The following table gives surface energy, work function and mean nearest-neighbour distance for each of 10 films with (0001) faces, as calculated at the PBE level in VASP.

```
crystal	crystal structure	film	surface energy (J/m²)	work function (eV)	mean nearest-neighbour distance (Å)
Co(0001)	P6_3/mmc	4.0 Å	2.051	4.98	2.39
Mg3Au(0001)	P-3c1	8.6 Å	0.775	3.32	2.79
Hf(0001)	hcp	22.7 Å	1.722	4.37	3.06
Ti(0001)	P6/mmm	4.7 Å	2.507	3.98	2.60
Sc(0001)	hcp	20.6 Å	1.269	3.46	3.18
VSi2(0001)	P6_222	8.5 Å	2.152	4.13	2.48
Ag(0001)	hcp	9.6 Å	0.715	4.45	2.92
NbCo3(0001)	P6_3/mmc	4.1 Å	2.531	4.64	2.44
Sm(0001)	R-3m	6.1 Å	0.568	2.89	3.67
TlMo3Te3(0001)	P6_3/m	6.9 Å	0.699	4.31	2.80
```

When the crystals are compared pairwise, the one with the higher surface energy mostly has the smaller mean nearest-neighbour distance. An exception is found in Sc(0001) and TlMo3Te3(0001). The surface energy is 1.269 J/m² for Sc(0001) and 0.699 J/m² for TlMo3Te3(0001), so Sc(0001) has the higher surface energy, while its mean nearest-neighbour distance, 3.18 Å, is larger than that of TlMo3Te3(0001), 2.80 Å. A further exception appears for Hf(0001) and Mg3Au(0001). Here Hf(0001) has a higher surface energy, 1.722 J/m² compared with 0.775 J/m², but a mean nearest-neighbour distance that is larger, 3.06 Å compared with 2.79 Å. Of all entries, Sm(0001) shows the lowest surface energy, 0.568 J/m², and NbCo3(0001) the highest, 2.531 J/m².